### Crystals of space group Cm: band gap, effective electron mass and effective hole mass

The table lists the band gap, effective electron mass and effective hole mass of 16 crystals of space group Cm, calculated with PBE in VASP 6.6.1. The crystal structures come from an earlier relaxation with PBEsol.

```json
[
  {"crystal": "NbVMn2O7", "band gap (eV)": 0.5, "electron mass (mₑ)": 2.059, "hole mass (mₑ)": 1.208},
  {"crystal": "Al2Ga3InAs4N2", "band gap (eV)": 0.8, "electron mass (mₑ)": 0.078, "hole mass (mₑ)": 0.495},
  {"crystal": "Zn3Cd3SeS5", "band gap (eV)": 1.4, "electron mass (mₑ)": 0.140, "hole mass (mₑ)": 0.352},
  {"crystal": "Y2Sc3InN6", "band gap (eV)": 0.7, "electron mass (mₑ)": 0.345, "hole mass (mₑ)": 0.548},
  {"crystal": "Al2Ga2As3P", "band gap (eV)": 1.1, "electron mass (mₑ)": 0.093, "hole mass (mₑ)": 0.187},
  {"crystal": "Si5SnC6", "band gap (eV)": 0.9, "electron mass (mₑ)": 0.303, "hole mass (mₑ)": 0.542},
  {"crystal": "GaInO3", "band gap (eV)": 1.3, "electron mass (mₑ)": 0.185, "hole mass (mₑ)": 1.918},
  {"crystal": "Zn3Cd3Te2Se3S", "band gap (eV)": 1.0, "electron mass (mₑ)": 0.087, "hole mass (mₑ)": 0.228},
  {"crystal": "ZrSiC2", "band gap (eV)": 0.5, "electron mass (mₑ)": 0.610, "hole mass (mₑ)": 0.524},
  {"crystal": "Sc3AlGaN5", "band gap (eV)": 0.7, "electron mass (mₑ)": 0.360, "hole mass (mₑ)": 0.458},
  {"crystal": "Al2Ga2Sb3As", "band gap (eV)": 0.4, "electron mass (mₑ)": 0.055, "hole mass (mₑ)": 0.109},
  {"crystal": "K2Li3TlI3Br3", "band gap (eV)": 3.4, "electron mass (mₑ)": 0.714, "hole mass (mₑ)": 0.925},
  {"crystal": "TiSiN2O", "band gap (eV)": 2.1, "electron mass (mₑ)": 1.728, "hole mass (mₑ)": 1.600},
  {"crystal": "AlGaIn2Se6", "band gap (eV)": 0.5, "electron mass (mₑ)": 0.140, "hole mass (mₑ)": 0.689},
  {"crystal": "ZnCd3HgTe5", "band gap (eV)": 0.5, "electron mass (mₑ)": 0.045, "hole mass (mₑ)": 0.116},
  {"crystal": "Al4GaIn2BN8", "band gap (eV)": 2.0, "electron mass (mₑ)": 0.246, "hole mass (mₑ)": 0.744}
]
```

At 1.918 mₑ, the effective hole mass of GaInO3 is the largest in the set. Al2Ga2Sb3As has the smallest, 0.109 mₑ. The effective hole mass and the effective electron mass mostly increase together across the table. Compare GaInO3 and ZrSiC2. The effective hole mass of GaInO3 is larger, 1.918 mₑ against 0.524 mₑ, yet its effective electron mass of 0.185 mₑ is smaller than the 0.610 mₑ of ZrSiC2. AlGaIn2Se6 also breaks the pattern. It has the larger effective hole mass (0.689 mₑ against 0.458 mₑ for Sc3AlGaN5), yet its effective electron mass is smaller (0.140 mₑ against 0.360 mₑ). The mean effective hole mass is 1.575 mₑ over the 3 crystals that contain oxygen and 0.455 mₑ over the others.